We take 6 crystals of space group P2_1/c and compare their formation energy and net spin moment per atom outside the frozen 4f shells, calculated with PBE using VASP 6.6.1. The formula alone gives the mean atomic mass. It does not depend on the calculations.

```
crystal      formation energy (eV/atom)  net moment per atom, without frozen 4f (μB)  mean atomic mass (u)
SmTbFe                            0.143                                          0.0                 121.7
Pr2Mn3Ge4                        -0.335                                          1.0                  81.9
Sm2Fe2MoGe4                      -0.379                                          0.4                  88.8
Er2Mn3As4                        -0.620                                          0.3                  88.8
PrGa2NiPt                        -0.685                                          0.0                 106.8
RbPrMnS4                         -1.506                                          0.4                  58.5
```

For the 3 crystals that contain manganese, the mean net spin moment per atom outside the frozen 4f shells comes to 0.6 μB. The others average 0.1 μB. As the net spin moment per atom outside the frozen 4f shells goes up, the mean atomic mass mostly goes down. Take Pr2Mn3Ge4 and RbPrMnS4: the net spin moment per atom outside the frozen 4f shells is larger for Pr2Mn3Ge4 (1.0 μB against 0.4 μB), but the mean atomic mass is higher (81.9 u against 58.5 u).